The following elastic constant C44 and elastic constant C12 of 8 crystals of the CdI2 type come from calculations I ran in the unnamed plane-wave code with PBE+D3(BJ).

```
crystal  C44 (GPa)  C12 (GPa)
CaCl2            5       12.7
ZrTe2           25       14.5
MgCl2            5       18.5
HfS2            12       26.0
ZrS2            12       26.5
TiS2            21       28.6
NbSe2           25       29.6
PtS2            48       65.1
```

As a rule, a higher elastic constant C44 goes with a higher elastic constant C12 in this table, with some exceptions. The tendency does not hold for ZrTe2 and ZrS2. Although ZrTe2 has the higher elastic constant C44, 25 GPa compared with 12 GPa, its elastic constant C12 of 14.5 GPa is lower than the 26.5 GPa of ZrS2.